Listed in this table are 7 crystals that contain indium, together with their formation energy, density and volume per atom. All values were calculated with PBE+D3(BJ) using CP2K.

```
crystal            formation energy (eV/atom)  density (g/cm³)  volume per atom (Å³)
AlGaIn2S6 (R3)                        −0.8324              4.3                 19.81
Ga3In2As3P2 (Cm)                      −0.2766              5.0                 24.06
AlGaIn2As4 (R3m)                      −0.2452              5.0                 25.82
AlInO3 (C2/m)                         −2.2877              5.2                 12.05
AlGa2In9As12 (Cm)                     −0.1892              5.3                 27.33
InP (P4/nmm)                           0.1051              5.6                 21.57
InAuO (Cmme)                          −0.2328              8.9                 20.47
```

At the upper end of the range in density stands InAuO, with 8.9 g/cm³. At the lower end stands AlGaIn2S6, with 4.3 g/cm³. Taken as a whole, the table shows a higher density for crystals whose formation energy is higher. The tendency does not hold for Ga3In2As3P2 and AlInO3. With a formation energy of −0.2766 eV/atom, Ga3In2As3P2 lies above AlInO3 at −2.2877 eV/atom, yet the density of Ga3In2As3P2 is lower, with 5.0 g/cm³ against 5.2 g/cm³. Taking separately the 4 crystals that contain gallium, one obtains a mean density of 4.9 g/cm³. The remaining crystals give 6.6 g/cm³.